To get a feel for how such data can be read, we start from a table of 11 crystals of three elements. Their formation energy, mean nearest-neighbour distance and density were calculated with PBE in the unnamed plane-wave code. The mean atomic mass in the table is not a result of the calculations. It follows directly from the chemical formula.

| crystal | structure | formation energy (eV/atom) | mean nearest-neighbour distance (Å) | density (g/cm³) | mean atomic mass (u) |
|---|---|---|---|---|---|
| Sn4Te3Se | Pm-3m | −0.301 | 3.164 | 6.140 | 117.1 |
| Lu3PbS4 | Pm-3m | −1.350 | 2.777 | 8.334 | 107.5 |
| Cd3HgO4 | C2/m | −0.793 | 2.177 | 8.656 | 75.2 |
| VBiO3 | R3m | −1.649 | 2.014 | 7.893 | 61.6 |
| Co4NiCu3 | P2 | 0.110 | 2.464 | 8.911 | 60.6 |
| Fe7Co4Ni3 | P4/mmm | −0.006 | 2.470 | 8.269 | 57.3 |
| Zr4AlN3 | P6_3/mmc | −1.430 | 2.367 | 6.302 | 54.2 |
| Al4CuAg | Cmme | −0.053 | 2.596 | 4.700 | 46.6 |
| Cr2GeO4 | spinel | −1.599 | 2.045 | 4.885 | 34.4 |
| TaSi5C6 | Pm | −0.070 | 1.912 | 4.878 | 32.8 |
| NaGaF4 | I-4m2 | −2.574 | 1.938 | 3.306 | 28.1 |

If we sort the table by mean nearest-neighbour distance, Sn4Te3Se comes out on top with 3.164 Å, and TaSi5C6 sits at the bottom with 1.912 Å. As a rule of thumb for this table, a larger mean nearest-neighbour distance mostly comes with a higher mean atomic mass, even if not every pair of crystals follows it. An exception can be found in Al4CuAg and Cd3HgO4. With 2.596 Å, Al4CuAg has a larger mean nearest-neighbour distance than Cd3HgO4 with 2.177 Å, yet its mean atomic mass (46.6 u) is lower than the mean atomic mass of Cd3HgO4 (75.2 u).